Formation energy and mean nearest-neighbour distance of crystals that contain titanium

18 crystals that contain titanium were calculated with MACE-MPA-0 in MACE 0.3.16. The table gives their formation energy and mean nearest-neighbour distance.

```
crystal,formation energy (eV/atom),mean nearest-neighbour distance (Å)
HfTi5N6 (C2/m),-1.7751,2.11
TiGe3O8 (Immm),-2.1172,1.91
Ti3Au (Pm-3n),-0.3560,2.62
Sr2TiRuO6 (P4/mcc),-2.6091,2.11
TiSnTe (P3m1),-0.3018,2.78
BaSrTiO4 (I4mm),-3.1293,2.18
ZrTiO4 (P2_1/c),-3.3047,1.99
TiFeH2 (Pmma),-0.3075,1.77
Ti12Al3InN4 (Im-3m),-1.0001,2.24
TiAl3Ni2 (P-3m1),-0.3262,2.55
ZrTi2VSi8 (Pmm2),-0.5093,2.50
Zr4Hf2TiNbO16 (Imm2),-3.3940,2.05
Ba2SrTi3O9 (P3m1),-3.2484,2.06
TiGe2 (I4/mmm),-0.2920,2.76
Li4TiS4 (I-42m),-1.3323,2.37
Ti2Pd3 (Cmcm),-0.6014,2.65
LaTiAlPbO6 (F-43m),-2.9330,2.09
TiTa2NbCo8 (R3m),-0.2280,2.50
```

As a rule, the entries with larger mean nearest-neighbour distances also show higher formation energies. The trend breaks for BaSrTiO4 and TiFeH2. Although the mean nearest-neighbour distance of BaSrTiO4 is larger, at 2.18 Å against 1.77 Å, its formation energy of -3.1293 eV/atom is lower than the -0.3075 eV/atom of TiFeH2. 7 entries contain oxygen. Their formation energy averages -2.9622 eV/atom, compared with -0.6391 eV/atom for the others.